Crystals of two elements and their calculated effective hole mass and effective electron mass

For 6 crystals of two elements, the effective hole mass and effective electron mass were calculated with revPBE+D3(BJ) using Quantum ESPRESSO 7.5, and the results are collected in the table below.

| crystal | hole mass (mₑ) | electron mass (mₑ) |
|---|---|---|
| CaO | 0.87 | 0.6 |
| BaO | 1.05 | 0.5 |
| MgO | 0.88 | 0.4 |
| SrO | 0.88 | 0.5 |
| NaBr | 1.02 | 0.3 |
| AgBr | 0.54 | 0.2 |

No clear connection between the effective hole mass and the effective electron mass can be discerned in these data. Although the effective hole mass of CaO (0.87 mₑ) is close to that of MgO (0.88 mₑ), the two differ markedly in effective electron mass, with 0.6 mₑ and 0.4 mₑ. Replacing one element by the next member of its group, as in MgO 0.88 mₑ, CaO 0.87 mₑ, SrO 0.88 mₑ, BaO 1.05 mₑ, does not move the effective hole mass steadily in one direction.